### Table of formation energy and volume per atom for crystals of space group P6_3/m

Listed are 8 crystals of space group P6_3/m and their formation energy and volume per atom. The calculations used SevenNet-l3i5+D3(BJ) and were carried out in SevenNet 0.13.0. The mean atomic mass is given for reference. It is derived from the formula, not computed.

<table>
<tr><th>crystal</th><th>mean atomic mass (u)</th><th>formation energy (eV/atom)</th><th>volume per atom (Å³)</th></tr>
<tr><td>YH3O3</td><td>19.99</td><td>-1.9953</td><td>8.6</td></tr>
<tr><td>InH3O3</td><td>23.69</td><td>-1.1750</td><td>9.4</td></tr>
<tr><td>Si3N4</td><td>20.04</td><td>-1.2531</td><td>10.4</td></tr>
<tr><td>BaGaBH2O3</td><td>33.48</td><td>-1.7376</td><td>12.3</td></tr>
<tr><td>Ge3N4</td><td>39.13</td><td>-0.1910</td><td>12.5</td></tr>
<tr><td>BaGaBO3F2</td><td>37.98</td><td>-2.8775</td><td>12.7</td></tr>
<tr><td>BaGaBCl2O3</td><td>42.09</td><td>-2.2584</td><td>16.8</td></tr>
<tr><td>Sn3N4</td><td>58.88</td><td>0.1650</td><td>17.0</td></tr>
</table>

Where the mean atomic mass is higher, the volume per atom is mostly larger too. Not every crystal fits. InH3O3 has the higher mean atomic mass (23.69 u, against 20.04 u for Si3N4) but the smaller volume per atom (9.4 Å³, against 10.4 Å³). Taken as a group, the 3 crystals that contain hydrogen have a mean volume per atom of 10.1 Å³. The remaining crystals have a mean of 13.9 Å³. Among these crystals, Sn3N4 has the largest volume per atom (17.0 Å³) and YH3O3 the smallest volume per atom (8.6 Å³).